Calculated distance to the site's neighbours and change in volume per atom of point defects in crystals that contain sulfur

The table covers 10 point defects in crystals that contain sulfur. Its columns give the distance to the site's neighbours and change in volume per atom, as calculated with r2SCAN+D3(BJ) in VASP.

| crystal | crystal structure | defect | mean distance to neighbours (Å) | change in volume (%) |
|---|---|---|---|---|
| ZrVSe2S2 | P-3m1 | N-doped, cell of 24 atoms | 2.0566 | -3.81 |
| W2TeSe2S | P3m1 | 25% P | 2.3811 | -1.43 |
| SnS2 | CdI2 type | Rh-doped, cell of 27 atoms | 2.3875 | -4.03 |
| WMo3S8 | Imm2 | Nb-doped, cell of 24 atoms | 2.4350 | 0.49 |
| TiMoSe2S2 | P3m1 | 12.5% As | 2.5274 | 0.09 |
| HfWS4 | P-6m2 | 6.25% P | 2.5347 | -0.77 |
| Hf2TiS6 | P-3m1 | 12.5% In | 2.5908 | -0.48 |
| TiSeS | P-3m1 | Br-doped, cell of 24 atoms | 2.6617 | 1.97 |
| In6Te3Se2S | P3m1 | 16.7% Cd | 2.7686 | -1.28 |
| Bi2S3 | R-3m | 16.7% Sb | 2.9901 | 2.93 |

Crystals with a larger distance to the site's neighbours mostly have a larger change in volume per atom as well. Compare In6Te3Se2S with 16.7% Cd and Nb-doped WMo3S8. The distance to the site's neighbours is 2.7686 Å for In6Te3Se2S with 16.7% Cd and 2.4350 Å for Nb-doped WMo3S8. The change in volume per atom is -1.28 % for In6Te3Se2S with 16.7% Cd and 0.49 % for Nb-doped WMo3S8. So In6Te3Se2S with 16.7% Cd has the larger distance to the site's neighbours but the smaller change in volume per atom. Bi2S3 with 16.7% Sb has the largest distance to the site's neighbours in the table (2.9901 Å). The smallest belongs to N-doped ZrVSe2S2 (2.0566 Å).